## Table of density of states near the Fermi level and work function for films with (10-10) faces

With PBE in CP2K, we calculate the density of states near the Fermi level and work function of 13 films with (10-10) faces and list them below.

<table>
<tr><th>crystal</th><th>crystal structure</th><th>film</th><th>DOS within 0.2 eV of the Fermi level (states/eV per atom)</th><th>work function (eV)</th></tr>
<tr><td>AuPdSn2(10-10)</td><td>P-3m1</td><td>11.0 Å</td><td>0.526</td><td>4.2</td></tr>
<tr><td>AlNi(10-10)</td><td>R-3m</td><td>4.7 Å</td><td>0.621</td><td>4.2</td></tr>
<tr><td>CuPt(10-10)</td><td>R-3m</td><td>4.7 Å</td><td>0.966</td><td>5.3</td></tr>
<tr><td>ZrTi2(10-10)</td><td>P6/mmm</td><td>8.1 Å</td><td>1.768</td><td>3.4</td></tr>
<tr><td>HfTi2N3(10-10)</td><td>P-3m1</td><td>10.7 Å</td><td>0.452</td><td>4.1</td></tr>
<tr><td>PdTe2(10-10)</td><td>CdI2 type</td><td>7.1 Å</td><td>0.283</td><td>4.9</td></tr>
<tr><td>V2C(10-10)</td><td>–</td><td>10 Å, V at the surface</td><td>0.833</td><td>3.0</td></tr>
<tr><td>PtPb(10-10)</td><td>NiAs type</td><td>15.2 Å</td><td>0.616</td><td>4.0</td></tr>
<tr><td>PdPt(10-10)</td><td>–</td><td>9 Å, Pt at the surface</td><td>1.591</td><td>5.8</td></tr>
<tr><td>Ti3CN2(10-10)</td><td>P-3m1</td><td>5.2 Å</td><td>0.499</td><td>3.8</td></tr>
<tr><td>Ti9Mo2(10-10)</td><td>–</td><td>14 Å, Mo at the surface</td><td>1.299</td><td>4.3</td></tr>
<tr><td>PtTe2(10-10)</td><td>–</td><td>14 Å, Te at the surface</td><td>0.391</td><td>4.8</td></tr>
<tr><td>NiCuTe2(10-10)</td><td>P-3m1</td><td>3.6 Å</td><td>0.742</td><td>4.5</td></tr>
</table>

The work function is largest for PdPt(10-10) and smallest for V2C(10-10): 5.8 eV against 3.0 eV. Knowing the work function of a crystal in this table tells us little about its density of states near the Fermi level. On average, the work function is 5.0 eV for the 4 crystals that contain platinum and 4.0 eV for the others.